We ran HSE06 calculations in Quantum ESPRESSO 7.5 for 10 single layers, and the table gives their minimum direct gap, ionisation energy and electron affinity. Structural relaxation was done beforehand, with PBEsol.

```
crystal,minimum direct gap (eV),ionisation energy (eV),electron affinity (eV)
CaMg2Br6,5.89,8.165,2.3
LiBr,6.58,8.122,1.6
AgCl,3.27,7.803,4.5
BePO3,5.38,7.641,2.8
AgBr,2.95,7.158,4.2
CdI2,3.73,7.144,3.6
AuBr,1.33,6.594,5.4
NbRhS4,0.90,6.361,5.5
CuBr,3.21,6.311,3.1
Cs2O,1.98,2.300,0.9
```

Of all entries, LiBr has the largest minimum direct gap (6.58 eV) and NbRhS4 the smallest minimum direct gap (0.90 eV). There is a tendency for the ionisation energy to be higher in crystals whose minimum direct gap is larger. The tendency does not hold for CuBr and AuBr. The minimum direct gap of CuBr is larger, at 3.21 eV against 1.33 eV, but its ionisation energy is lower: 6.311 eV against 6.594 eV.